Calculations with PBEsol in ABINIT give the band gaps of the 10 crystals of space group Amm2 shown in the table. The mean atomic mass follows directly from the composition and is not a result of the calculations.

```
crystal	band gap (eV)	mean atomic mass (u)
LiNbO3	2.43	30
RbNbO3	2.19	45
NaNbO3	2.03	33
KNbO3	1.93	36
B8SbAsP6	0.93	29
VCoSi	0.00	46
KNbS3	0.00	46
Nb2Si2Ge3C	0.00	59
ZrTiPdSi3	0.00	55
PdPt5Ge3	0.00	144
```

Down the group the band gap neither rises nor falls steadily: LiNbO3 2.43 eV, NaNbO3 2.03 eV, KNbO3 1.93 eV, RbNbO3 2.19 eV. In most cases the mean atomic mass is lower where the band gap is larger. Although the band gap of RbNbO3 is larger than that of B8SbAsP6 (2.19 eV against 0.93 eV), its mean atomic mass is higher (45 u against 29 u). The band gap averages 2.15 eV among the 4 crystals that contain oxygen and 0.15 eV among the rest.